# Crystals of space group P-6m2: minimum direct gap, elastic constant C13 and density

The table lists minimum direct gap, elastic constant C13 and density for 13 crystals of space group P-6m2, calculated with PBE in CP2K. The mean atomic mass is fixed by the formula and is not a result of the runs.

| crystal | mean atomic mass (u) | minimum direct gap (eV) | C13 (GPa) | density (g/cm³) |
|---|---|---|---|---|
| Tl3I2Br | 157.8 | 2.029 | 11 | 6.1 |
| Tl3BrCl2 | 127.3 | 2.196 | 13 | 5.8 |
| Y2Te2Se | 102.4 | 1.407 | 11 | 4.7 |
| Y2Te2S | 93.0 | 1.509 | 13 | 4.5 |
| Y2Te2O | 89.8 | 0.881 | 19 | 5.3 |
| LuGaIn2O6 | 57.0 | 1.298 | 93 | 7.1 |
| BaCaO2 | 52.4 | 2.803 | 24 | 4.8 |
| Ca3Se2S | 51.7 | 3.004 | 23 | 3.3 |
| LaScIn2O6 | 51.0 | 1.303 | 67 | 5.5 |
| LaScO3 | 46.4 | 1.738 | 42 | 4.1 |
| ScGaIn2O6 | 44.0 | 1.720 | 101 | 5.7 |
| SrCaO2 | 39.9 | 3.165 | 21 | 4.2 |
| CaZnO2 | 34.4 | 1.103 | 65 | 4.0 |

Series with one element going down its group: Y2Te2O 19 GPa, Y2Te2S 13 GPa, Y2Te2Se 11 GPa. Elastic constant C13 falls at each step. Elastic constant C13 tends to be lower where mean atomic mass is higher. Compare LuGaIn2O6 and SrCaO2. LuGaIn2O6 has a higher mean atomic mass (57.0 u vs 39.9 u), but its elastic constant C13 is higher: 93 GPa vs 21 GPa. The 3 crystals that contain indium have a mean elastic constant C13 of 87 GPa, the rest 24 GPa. Ca3Se2S and LaScIn2O6 differ little in mean atomic mass, 51.7 u against 51.0 u, yet clearly in elastic constant C13, 23 GPa against 67 GPa.